**Results for films that contain nitrogen: minimum direct gap, mean nearest-neighbour distance and ionisation energy**

For 10 films that contain nitrogen, I calculated the minimum direct gap, mean nearest-neighbour distance and ionisation energy with PBEsol, using CP2K. The values are collected below.

| crystal | crystal structure | film | minimum direct gap (eV) | mean nearest-neighbour distance (Å) | ionisation energy (eV) |
|---|---|---|---|---|---|
| ZnSiN2(010) | Pna2_1 | 9.4 Å | 2.67 | 1.7823 | 6.204 |
| ZnGeN2(100) | Pna2_1 | 5.4 Å | 1.58 | 1.8187 | 5.752 |
| Ca2BrN(11-20) | R-3m | 5.5 Å | 0.63 | 2.4628 | 2.917 |
| AlN(0001) | P6_3/mmc | 10.5 Å | 3.62 | 1.9156 | 5.395 |
| Sc5AlN6(10-10) | P31m | 5.4 Å | 1.07 | 2.0166 | 3.111 |
| NbNO(110) | I4_1md | 5.6 Å | 1.86 | 1.8879 | 6.494 |
| CsCSN(100) | Pnma | 12.3 Å | 4.23 | 1.8001 | 5.496 |
| YAl2N3(10-10) | P-3m1 | 13.4 Å | 0.17 | 1.9491 | 2.255 |
| GeSnN2(010) | Ima2 | 11.5 Å | 1.14 | 1.9542 | 4.449 |
| YSc4N5(110) | C2/m | 9.1 Å | 0.83 | 2.0917 | 3.481 |

The largest mean nearest-neighbour distance in the table belongs to Ca2BrN(11-20) (2.4628 Å), and the smallest to ZnSiN2(010) (1.7823 Å). On the whole, the mean nearest-neighbour distance runs against the ionisation energy: where the ionisation energy is higher, the mean nearest-neighbour distance is usually smaller. An exception is YSc4N5(110): its ionisation energy (3.481 eV) is higher than that of YAl2N3(10-10) (2.255 eV), yet its mean nearest-neighbour distance (2.0917 Å) is larger than that of YAl2N3(10-10) (1.9491 Å).